### Calculated ionisation energy and band gap of films that contain magnesium

For 8 films that contain magnesium, we calculated the ionisation energy and band gap with LDA in SIESTA, and the results are collected in the table below. All calculations were performed on structures relaxed beforehand with r2SCAN.

```
crystal,crystal structure,film,ionisation energy (eV),band gap (eV)
MgZnCd3Te5(11-20),R3m,6.8 Å,5.47,1.767
Mg2TaN3(010),C2/m,13.9 Å,4.63,0.254
Mg2SeS(110),P4/mmm,8.0 Å,5.58,2.115
MgTe(001),rock salt,11.9 Å,5.22,0.674
MgHf2O5(001),Cmcm,5.2 Å,5.64,3.374
MgZn2Cd2Te5(11-20),R3m,4.5 Å,5.67,2.462
MgHgTe2(11-20),R3m,4.6 Å,5.70,2.157
Mg3HgSe2S2(11-20),P3m1,10.4 Å,5.91,1.890
```

With few exceptions, the band gap is larger where the ionisation energy is higher. For Mg3HgSe2S2(11-20) and MgHf2O5(001), the trend does not hold: the ionisation energy is 5.91 eV for Mg3HgSe2S2(11-20) and 5.64 eV for MgHf2O5(001), whereas the band gap is 1.890 eV and 3.374 eV, respectively, so the band gap of Mg3HgSe2S2(11-20) is smaller. The ionisation energy ranges from 4.63 eV for Mg2TaN3(010) to 5.91 eV for Mg3HgSe2S2(11-20).